Computed density of states near the Fermi level and lattice parameter a across a set of crystals with the rock-salt structure

Listed here are 12 crystals with the rock-salt structure together with their density of states near the Fermi level and lattice parameter a, which were obtained from WC calculations in ABINIT. The column of mean atomic masses is derived from the formulas rather than computed.

| crystal | mean atomic mass (u) | DOS within 0.2 eV of the Fermi level (states/eV per atom) | a (Å) |
|---|---|---|---|
| NbP | 62 | 0.7 | 5.0332 |
| TiC | 30 | 0.1 | 4.3020 |
| InN | 64 | 0.0 | 4.6526 |
| CdO | 64 | 0.0 | 4.6939 |
| YAs | 82 | 0.1 | 5.7541 |
| NbC | 52 | 0.4 | 4.4555 |
| YSe | 84 | 0.5 | 5.6950 |
| PdH | 54 | 0.2 | 4.0812 |
| YS | 60 | 0.4 | 5.4650 |
| VC | 31 | 0.6 | 4.1299 |
| HfC | 95 | 0.1 | 4.6144 |
| ScN | 29 | 0.0 | 4.4726 |

Crystals with a higher mean atomic mass tend to have a larger lattice parameter a as well. One deviation concerns PdH and ScN, where the mean atomic mass is higher for PdH (54 u, compared with 29 u for ScN) but the lattice parameter a of PdH (4.0812 Å) is smaller than that of ScN (4.4726 Å).

Splitting the table into the 3 crystals that contain yttrium and the rest gives mean values of lattice parameter a of 5.6380 Å and 4.4928 Å, respectively. At the upper end of the range of lattice parameter a lies YAs with 5.7541 Å, and at the lower end PdH with 4.0812 Å.